# Table of Fermi velocity and density of states near the Fermi level for crystals that contain palladium

The table covers 15 crystals that contain palladium. For each one it lists the Fermi velocity and density of states near the Fermi level, as calculated in SIESTA 5.4.2 with LDA.

```
crystal     structure  mean Fermi velocity (×10⁵ m/s)  DOS within 0.2 eV of the Fermi level (states/eV per atom)
MnNi2Pd           R3m                             2.4                                                        1.6
PdIr3      Cu3Au type                             3.8                                                        1.5
Mn3Pd            Pmm2                             2.3                                                        1.3
CoNi2Pd           R3m                             2.9                                                        1.2
CoNiPd2          Pmmm                             2.9                                                        1.2
MnCoPd2          C2/m                             2.6                                                        1.2
VPd            P4/mmm                             4.0                                                        0.9
FeNiPd           Imm2                             3.7                                                        0.7
AuPd             R-3m                             5.1                                                        0.7
Pd2Si    antifluorite                             5.8                                                        0.6
NbPd3          I4/mmm                             4.7                                                        0.5
PdTeSe           P3m1                             6.0                                                        0.5
CuPd2Sb          P3m1                             5.4                                                        0.4
Ag3Pd           P-6m2                             9.0                                                        0.3
InAuPd2        P4/mmm                             6.4                                                        0.2
```

The Fermi velocity runs from 2.3 ×10⁵ m/s for Mn3Pd up to 9.0 ×10⁵ m/s for Ag3Pd. In most cases, going to a crystal with a higher density of states near the Fermi level brings a lower Fermi velocity. A counterexample is PdIr3, which has a higher density of states near the Fermi level than MnCoPd2 (1.5 states/eV per atom against 1.2 states/eV per atom) and still a Fermi velocity that is higher (3.8 ×10⁵ m/s against 2.6 ×10⁵ m/s). The mean Fermi velocity is 2.4 ×10⁵ m/s for the 3 crystals that contain manganese and 5.0 ×10⁵ m/s for all the others.